6 films with (001) faces, surface energy, minimum direct gap and mean nearest-neighbour distance. All values calculated with PBEsol in VASP.

```
crystal      crystal structure    film  surface energy (J/m²)  minimum direct gap (eV)  mean nearest-neighbour distance (Å)
CsCl(001)            rock salt   6.9 Å                   0.09                    4.741                                3.369
RbF(001)             rock salt  14.0 Å                   0.16                    5.065                                2.775
AlAs(001)                 Pa-3   7.0 Å                   0.48                    1.892                                2.423
ScTaO4(001)               P2/c   7.7 Å                   1.52                    2.988                                1.924
NaReO4(001)             I4_1/a   8.7 Å                   0.19                    3.501                                1.869
TiO2(001)                 Pbcn   4.9 Å                   1.04                    2.517                                1.802
```

The largest minimum direct gap belongs to RbF(001), at 5.065 eV. The smallest belongs to AlAs(001), at 1.892 eV. Crystals with a larger minimum direct gap mostly have a lower surface energy. One exception: ScTaO4(001), with minimum direct gap 2.988 eV, has a surface energy of 1.52 J/m², while AlAs(001), with minimum direct gap 1.892 eV, has 0.48 J/m². So ScTaO4(001) has the larger minimum direct gap but its surface energy is higher.